Crystals of two elements: calculated mean nearest-neighbour distance, density of states near the Fermi level and density

The following table summarises calculated mean nearest-neighbour distance, density of states near the Fermi level and density for 14 crystals of two elements, obtained with LDA in Quantum ESPRESSO 7.5. The mean atomic mass listed in the table is obtained from the formula, not from the calculations.

```
crystal  structure  mean nearest-neighbour distance (Å)  DOS within 0.2 eV of the Fermi level (states/eV per atom)  mean atomic mass (u)  density (g/cm³)
CaSi2    CdI2 type                                 2.56                                                       0.20                  32.1             2.64
TiSi2         Fddd                                 2.50                                                       0.36                  34.7             4.27
MgAg          R-3m                                 2.83                                                       0.32                  66.1             6.34
Al3Ni5        Cmmm                                 2.40                                                       0.47                  46.8             7.09
CdSe     NiAs type                                 2.80                                                       0.08                  95.7             7.23
ZrN      NiAs type                                 2.26                                                       0.26                  52.6             7.55
Co2B        I4/mcm                                 2.08                                                       1.08                  42.9             8.77
InAg          R-3m                                 2.89                                                       0.33                 111.3             9.64
Ga3Pt        Pm-3n                                 2.54                                                       0.38                 101.1            11.16
MgPt         P2_13                                 2.60                                                       0.37                 109.7            11.85
IrO2        rutile                                 1.94                                                       0.46                  74.7            12.02
Tl3Pb     P6_3/mmc                                 3.36                                                       0.49                 205.1            12.37
CuPt          P4mm                                 2.54                                                       0.76                 129.3            16.72
NbAu3       P4/mmm                                 2.84                                                       0.54                 171.0            17.13
```

Sorting the crystals by density reveals a general tendency for the density of states near the Fermi level to be higher where the density is higher. Comparing InAg with Al3Ni5 shows a departure from the tendency: InAg has the higher density (9.64 g/cm³ versus 7.09 g/cm³) but the lower density of states near the Fermi level (0.33 states/eV per atom versus 0.47 states/eV per atom). Among all entries, the highest density of states near the Fermi level is found for Co2B and the lowest density of states near the Fermi level for CdSe, with values of 1.08 states/eV per atom and 0.08 states/eV per atom respectively.